Using SIESTA 5.4.2 at the PBEsol level, we obtain the formation energy and maximum atomic spin moment of 8 crystals of space group P4/mmm that contain copper, listed in the table.

<table>
<tr><th>crystal</th><th>formation energy (eV/atom)</th><th>max. spin moment of an atom (μB)</th></tr>
<tr><td>ZnCuO2</td><td>−1.1367</td><td>0.00</td></tr>
<tr><td>Mn3Al6CoCu2</td><td>−0.3020</td><td>2.08</td></tr>
<tr><td>TiAlCu2</td><td>−0.1941</td><td>0.51</td></tr>
<tr><td>AlNi6Cu</td><td>−0.1792</td><td>0.45</td></tr>
<tr><td>Co7Cu</td><td>0.0592</td><td>1.62</td></tr>
<tr><td>Co5NiCu2</td><td>0.1007</td><td>1.64</td></tr>
<tr><td>Mn2ZnCu</td><td>0.1242</td><td>3.20</td></tr>
<tr><td>LaMnCu2</td><td>0.1737</td><td>3.63</td></tr>
</table>

The largest value of the maximum atomic spin moment belongs to LaMnCu2 (3.63 μB) and the smallest to ZnCuO2 (0.00 μB). Sorting by formation energy, we find that the maximum atomic spin moment mostly rises along with it. AlNi6Cu departs from this tendency. Its formation energy is higher than that of Mn3Al6CoCu2 (−0.1792 eV/atom against −0.3020 eV/atom), but its maximum atomic spin moment is smaller (0.45 μB against 2.08 μB). Grouping the 3 crystals that contain manganese gives a mean maximum atomic spin moment of 2.97 μB. Outside this group the mean is 0.84 μB.